For this exercise we calculated the mean nearest-neighbour distance, formation energy and effective electron mass of 19 crystals of four elements with PBEsol, using VASP 6.6.1, and collected the results in the table.

```
crystal      structure  mean nearest-neighbour distance (Å)  formation energy (eV/atom)  electron mass (mₑ)
LaYAl2O6           R32                                 1.98                     −3.4348               1.242
RbKAl2F8          Cmmm                                 1.98                     −3.3813               0.510
BaLa2HfO6          R32                                 2.17                     −3.0975               0.512
Zr2HfSiO8         Pmm2                                 1.98                     −3.0943               0.400
Sc2AlGaO6        P-6m2                                 1.94                     −3.0866               0.542
Ba3HfGeO7         I4mm                                 2.16                     −2.8988               0.610
ZrTi2GeO8           Pm                                 1.84                     −2.8053               1.651
ZrHfGe2O8          P-1                                 1.92                     −2.6034               0.466
Mg3Zn4CdO8        R-3m                                 2.13                     −1.8424               0.224
La8Te3Se3N4         Pm                                 2.62                     −1.7541               0.693
K2MgH2F2        I4/mmm                                 2.22                     −1.7115               0.682
La2ScAlS6       P4/mmm                                 2.52                     −1.6317               0.332
Cs2LiAgCl4        P4mm                                 2.70                     −1.5998               0.384
Mg2Cd2HgS5         R3m                                 2.49                     −0.8429               0.134
Ti4PdPt3Sn4      P-43m                                 2.65                     −0.8030               1.314
Zn4CdSe4S         Imm2                                 2.41                     −0.6619               0.095
Na4Mg3ZnAs4      I-42m                                 2.75                     −0.5678               0.094
Al3BAsP3          Pmm2                                 2.27                     −0.2959               0.395
AlGa2BAs4           Cm                                 2.27                     −0.1568               0.307
```

The formation energy is highest for AlGa2BAs4, at −0.1568 eV/atom, and lowest for LaYAl2O6, at −3.4348 eV/atom. Compare the formation energy with the mean nearest-neighbour distance: where one is higher, the other is usually larger too. The tendency does not hold for AlGa2BAs4 and Cs2LiAgCl4. The formation energy of AlGa2BAs4 is higher, −0.1568 eV/atom against −1.5998 eV/atom, but its mean nearest-neighbour distance, 2.27 Å, is smaller than that of Cs2LiAgCl4, 2.70 Å. Averaged over the 3 crystals that contain arsenic, the formation energy is −0.3402 eV/atom. For the remaining crystals the average is −2.2031 eV/atom.